# Films with (001) faces, calculated electron affinity, ionisation energy, band gap and surface energy

This record gives calculated electron affinity, ionisation energy, band gap and surface energy for 8 films with (001) faces. The calculations were run in SIESTA with AM05.

```
crystal       crystal structure    film  electron affinity (eV)  ionisation energy (eV)  band gap (eV)  surface energy (J/m²)
ZrHfO4(001)                P2_1  10.5 Å                    0.72                   3.504           2.78                    2.6
AgAsO2(001)                  C2   6.3 Å                    2.68                   5.044           2.36                    0.3
MgS(001)              rock salt  12.9 Å                    2.69                   5.299           2.61                    0.5
NaBr(001)             rock salt  11.9 Å                    1.72                   6.192           4.47                    0.1
PbF2(001)                  Pnma   3.9 Å                    2.17                   6.585           4.41                    0.2
YNbO4(001)                 P2/c   7.9 Å                    3.47                   6.925           3.45                    1.0
RbReO4(001)              I4_1/a   9.7 Å                    3.09                   7.331           4.24                    0.1
Ta2ZnO6(001)           P4_2/mnm   4.6 Å                    7.16                   7.873           0.71                    2.7
```

As a rule, where the ionisation energy was higher, the electron affinity was larger too. The trend did not hold for NaBr(001) compared with AgAsO2(001). Although NaBr(001) had the higher ionisation energy (6.192 eV versus 5.044 eV), its electron affinity (1.72 eV) was smaller than that of AgAsO2(001) (2.68 eV).